### Films that contain mercury: mean nearest-neighbour distance and surface energy

The table below lists the calculated mean nearest-neighbour distance and surface energy of 15 films that contain mercury. All values were obtained with SevenNet-l3i5 in SevenNet.

| crystal | crystal structure | film | mean nearest-neighbour distance (Å) | surface energy (J/m²) |
|---|---|---|---|---|
| ZnHg2Se2S(010) | Cm | 4.2 Å | 2.421 | 0.129 |
| Ni2HgSi(110) | P4/mmm | 8.1 Å | 2.427 | 0.547 |
| ZnHgSeS(11-20) | P3m1 | 6.1 Å | 2.431 | 0.196 |
| Zn4HgTeSe4(100) | Imm2 | 8.4 Å | 2.486 | 0.255 |
| CdHgTeS(11-20) | P3m1 | 6.6 Å | 2.583 | 0.101 |
| CdHgTeSe(11-20) | P3m1 | 4.6 Å | 2.651 | 0.078 |
| MgHgTeSe(11-20) | R3m | 8.9 Å | 2.666 | 0.188 |
| Hg3TeSe2(010) | Imm2 | 6.8 Å | 2.693 | 0.151 |
| HgZnTe2(11-20) | R3m | 11.3 Å | 2.696 | 0.115 |
| ZnCdHgTe3(010) | Imm2 | 4.5 Å | 2.706 | 0.108 |
| Zn2CdHg3Te6(010) | Cm | 6.7 Å | 2.712 | 0.111 |
| HgTe(10-10) | P3_121 | 6.8 Å | 2.733 | 0.143 |
| Zr4CuHg(101) | P4/mmm | 6.2 Å | 2.821 | 1.141 |
| CdHg4Te5(100) | I-4m2 | 7.1 Å | 2.825 | 0.116 |
| BaSrHgAs2(11-20) | P3m1 | 4.6 Å | 2.854 | 0.310 |

The mean nearest-neighbour distance does not appear to follow the surface energy in any recognisable way here.